Density and formation energy of crystals that contain sulfur

In this exercise we look at 14 crystals that contain sulfur. For each one, the density and formation energy were calculated with PBE+D3(BJ), using GPAW 26.7.0.

```
crystal,density (g/cm³),formation energy (eV/atom)
WTeS (C2/m),9.1,-0.5089
W4Se5S3 (P3m1),9.0,-0.7030
W2MoSeS5 (Cm),7.3,-0.9213
TaW2MoS8 (P3m1),7.0,-1.0211
InAuTeS (R3m),7.0,-0.1790
ReMoS4 (P-6m2),6.7,-0.7040
PtMoS4 (P-3m1),6.6,-0.4142
VMo3Se3S5 (P3m1),5.7,-0.8871
Ga2In4Se5S (Cm),5.3,-0.5267
GeSeS (P2/m),4.9,-0.2599
ZrS2 (fluorite),4.4,-1.4634
ZrSnS4 (P2/m),4.2,-1.0541
TiSnS4 (P2/m),4.0,-0.9126
AlAsSe2S2 (P-4),3.5,-0.3756
```

Comparing formation energy with density, we find no clear relation between the two in this table. The density ranges from 3.5 g/cm³ for AlAsSe2S2 up to 9.1 g/cm³ for WTeS.